# Table of maximum shift of a host atom and outward shift of the neighbours for point defects in crystals that contain antimony

Listed below are 14 point defects in crystals that contain antimony with their maximum shift of a host atom and outward shift of the neighbours, as obtained from PBEsol calculations in the unnamed code.

| crystal | crystal structure | defect | max. shift of a host atom (Å) | mean outward shift of neighbours (Å) |
|---|---|---|---|---|
| CoSbS | Pmn2_1 | Sb-on-Co antisite, cell of 24 atoms | 0.4 | 0.28 |
| Al5SbAs3P | R3m | Sb-on-Al antisite (site 5 of 5), cell of 70 atoms | 0.3 | 0.28 |
| AlSb | zinc blende | Sb-on-Al antisite, cell of 54 atoms | 0.2 | 0.25 |
| NiSb2O4 | P4_2/mbc | Sb vacancy, cell of 27 atoms | 0.6 | 0.10 |
| Bi2Sb2Te5Se | – | Bi vacancy (next to 1 Se and 5 Te), sheet, cell of 19 atoms | 1.9 | 0.00 |
| GeSb2Te4 | R-3m | Te vacancy (next to 3 Ge and 3 Te), cell of 27 atoms | 0.1 | 0.00 |
| NaCdSb | Pnma | Cd-on-Na antisite, cell of 24 atoms | 0.2 | -0.01 |
| Ge2BiSb3Te8 | P1 | Te vacancy (site 1 of 8), cell of 27 atoms | 0.6 | -0.05 |
| Ge2BiSbTe5 | Cm | Te vacancy (site 4 of 5), cell of 35 atoms | 0.7 | -0.07 |
| In4AgSbSe8 | R3m | Se vacancy (next to 3 In and 1 Sb), cell of 27 atoms | 0.7 | -0.09 |
| In3Sb2As | Imm2 | As-on-Sb antisite, +2.25% biaxial strain in the (001) plane, cell of 30 atoms | 0.1 | -0.14 |
| Ga3In3SbAs5 | P3m1 | Ga vacancy (site 1 of 3), cell of 35 atoms | 0.4 | -0.18 |
| GaInSb2 | C2 | Ga-on-Sb antisite (next to 3 Ga and 1 In), cell of 36 atoms | 0.2 | -0.19 |
| In5Sb2AsP2 | Cm | In vacancy (site 2 of 5), cell of 29 atoms | 2.3 | -0.63 |

A relation between maximum shift of a host atom and outward shift of the neighbours cannot be made out from these values.